## On the effective electron mass, effective hole mass and band gap of crystals that contain oxygen

mBJ calculations in VASP give the effective electron mass, effective hole mass and band gap shown below for 6 crystals that contain oxygen. Relaxation of the structures was done earlier with rev-vdW-DF2.

\begin{tabular}{lrrrr}
\hline
crystal & structure & electron mass (mₑ) & hole mass (mₑ) & band gap (eV) \\
\hline
SrSnO2 & P4mm & 0.60 & 0.7 & 1.26 \\
CdSnO2 & P4mm & 0.46 & 0.9 & 1.49 \\
ZnGeO2 & Cmc2\_1 & 0.40 & 0.9 & 2.57 \\
ZnSnO2 & P4/nmm & 0.37 & 1.0 & 0.66 \\
MgCdO2 & P4/nmm & 0.37 & 0.9 & 2.38 \\
GeSn3O4 & C2/m & 0.32 & 1.8 & 0.46 \\
\hline
\end{tabular}

A larger effective electron mass mostly goes with a smaller effective hole mass. The effective hole mass spans from 0.7 mₑ for SrSnO2 to 1.8 mₑ for GeSn3O4.